Films that contain cadmium: surface energy and mean nearest-neighbour distance

The table holds 15 films that contain cadmium with their surface energy and mean nearest-neighbour distance, all calculated with SevenNet-l3i5+D3(BJ) using SevenNet.

| crystal | crystal structure | film | surface energy (J/m²) | mean nearest-neighbour distance (Å) |
|---|---|---|---|---|
| Zn2CdO3(010) | Imm2 | 5.0 Å | 1.143 | 1.9455 |
| ZnCd2Te3(11-20) | P3m1 | 9.2 Å | 0.338 | 2.7048 |
| CsCdBr3(10-10) | P6_3/mmc | 13.2 Å | 0.143 | 2.9830 |
| CdAs2O6(11-20) | P-31m | 4.9 Å | 0.975 | 1.8103 |
| ZnCd3Te4(010) | Cm | 11.3 Å | 0.323 | 2.7263 |
| MgCdSeS(11-20) | R3m | 6.3 Å | 0.644 | 2.4487 |
| SrCd2P2(0001) | P-3m1 | 7.3 Å | 0.695 | 2.6934 |
| MgZnCdO3(100) | P2_1/m | 16.4 Å | 1.948 | 2.1068 |
| CdS(10-10) | wurtzite | 14.3 Å | 0.494 | 2.5040 |
| AlInCdO4(11-20) | R3m | 5.0 Å | 1.220 | 1.9574 |
| BaCd2As2(10-11) | P-3m1 | 13.9 Å | 0.803 | 2.8199 |
| CdTe(110) | zinc blende | 9.3 Å | 0.339 | 2.7882 |
| ScInCdO4(11-20) | R3m | 3.4 Å | 1.009 | 2.0615 |
| Cd3Br4F2(100) | I4/mmm | 12.2 Å | 0.198 | 2.4263 |
| ZnCdTe2(11-20) | R3m | 6.6 Å | 0.383 | 2.6611 |

- As a rough rule, a higher surface energy comes with a smaller mean nearest-neighbour distance in these crystals.
- One exception is BaCd2As2(10-11): its surface energy is higher than that of Cd3Br4F2(100) (0.803 J/m² against 0.198 J/m²), yet its mean nearest-neighbour distance is larger (2.8199 Å against 2.4263 Å).
- I get the smallest mean nearest-neighbour distance for CdAs2O6(11-20) (1.8103 Å) and the largest mean nearest-neighbour distance for CsCdBr3(10-10) (2.9830 Å).